The table below holds the effective electron mass and minimum direct gap of 12 crystals that contain oxygen. All values were calculated with PBEsol+U in SIESTA. The geometries come from an earlier relaxation with r2SCAN.

\begin{tabular}{lrrr}
\hline
crystal & structure & electron mass (mₑ) & minimum direct gap (eV) \\
\hline
CoRh2O4 & spinel & 0.5 & 0.76 \\
AlInCu2O4 & P2/m & 0.5 & 1.36 \\
TaNbSb2O10 & Pm & 0.5 & 1.76 \\
BaSrTi2O6 & P4/mmm & 0.6 & 2.13 \\
Ca3HfTiO7 & I4mm & 0.7 & 2.57 \\
BaSrZr2O6 & P4/mmm & 0.5 & 3.16 \\
TiO2 & C2/m & 2.6 & 3.33 \\
GeCO4 & F-43m & 0.6 & 3.36 \\
TiSiO4 & P2 & 1.8 & 3.90 \\
TiO2 & P3\_221 & 1.4 & 3.92 \\
MgTiO3 & R3c & 1.9 & 4.00 \\
ZrO2 & C2/m & 2.3 & 4.48 \\
\hline
\end{tabular}

On the whole, the minimum direct gap rises with the effective electron mass, though not in every case. A counterexample is TiO2 (C2/m), whose effective electron mass of 2.6 mₑ is larger than the 1.4 mₑ of TiO2 (P3_221), while its minimum direct gap, 3.33 eV, is smaller than the 3.92 eV found for TiO2 (P3_221).